## Calculated density of states near the Fermi level and defect formation energy of point defects in crystals that contain zirconium

Listed here are 20 point defects in crystals that contain zirconium together with their density of states near the Fermi level and defect formation energy, each obtained from a PBE calculation in VASP 6.6.1.

```
crystal    crystal structure                                                      defect  DOS within 0.4 eV of the Fermi level (states/eV per atom)  defect formation energy (eV)
Zr6MnTe2               P-62m          Mn-on-Zr antisite (13-fold site), cell of 27 atoms                                                       0.87                         1.463
Zr4MoC5                 R-3m                   C vacancy (site 3 of 3), cell of 29 atoms                                                       0.24                        −0.720
ZrCuSiAs              P4/nmm                         Si-on-Cu antisite, cell of 32 atoms                                                       0.32                         2.074
ZrTaC2                P4/mmm                                Zr vacancy, cell of 31 atoms                                                       0.27                         6.527
ZrTa3Si2              Pmc2_1  Ta vacancy (next to 4 Si, 7 Ta and 4 Zr), cell of 23 atoms                                                       0.57                         3.097
Zr3Mo3Bi2                R32                            C interstitial, cell of 33 atoms                                                       0.68                         0.569
ZrWS2                   Pmm2          S vacancy (next to 4 W and 2 Zr), cell of 31 atoms                                                       0.50                         1.886
ZrSnSe4                 Imma                         Se-on-Sn antisite, cell of 24 atoms                                                       0.25                         1.447
ZrN                rock salt                            H interstitial, cell of 33 atoms                                                       0.31                         1.435
Zr2Ga                 I4/mcm                         Ga-on-Zr antisite, cell of 24 atoms                                                       0.96                         2.045
Zr4CN3                  Pmmm                   N vacancy (site 1 of 2), cell of 31 atoms                                                       0.32                         2.987
Zr4HfN5                 C2/m                  Zr vacancy (site 1 of 2), cell of 29 atoms                                                       0.26                         2.412
ZrTiVN3                 P3m1                          Zr-on-V antisite, cell of 24 atoms                                                       0.47                        −1.159
Zr10Al6O               P-31m                           Al interstitial, cell of 35 atoms                                                       0.83                         1.348
ZrHfMo4                F-43m                         Hf-on-Mo antisite, cell of 24 atoms                                                       0.66                         0.568
ZrW2             cubic Laves                                 W vacancy, cell of 23 atoms                                                       0.76                         4.098
ZrHf2CN2              I4/mmm                                 N vacancy, cell of 29 atoms                                                       0.24                         3.389
ZrHfCN                   R3m                            N interstitial, cell of 29 atoms                                                       0.23                         2.530
ZrTi2N3                P-3m1                         Zr-on-Ti antisite, cell of 24 atoms                                                       0.38                         0.199
Zr2Ni                 I4/mcm                            C interstitial, cell of 25 atoms                                                       1.11                         0.214
```

The defect formation energy ranges from −1.159 eV for the Zr-on-V antisite in ZrTiVN3 to 6.527 eV for the Zr vacancy in ZrTaC2. For the crystals listed, the defect formation energy and the density of states near the Fermi level appear to be unrelated in any clear way. The 3 crystals that contain molybdenum have a mean defect formation energy of 0.139 eV, and the others one of 2.117 eV. With defect formation energies of 2.074 eV and 2.045 eV, the Si-on-Cu antisite in ZrCuSiAs and the Ga-on-Zr antisite in Zr2Ga are almost alike in this respect, yet their densities of states near the Fermi level of 0.32 states/eV per atom and 0.96 states/eV per atom are clearly apart.

The energies listed are for neutral defects, where atoms are exchanged with the pure elements.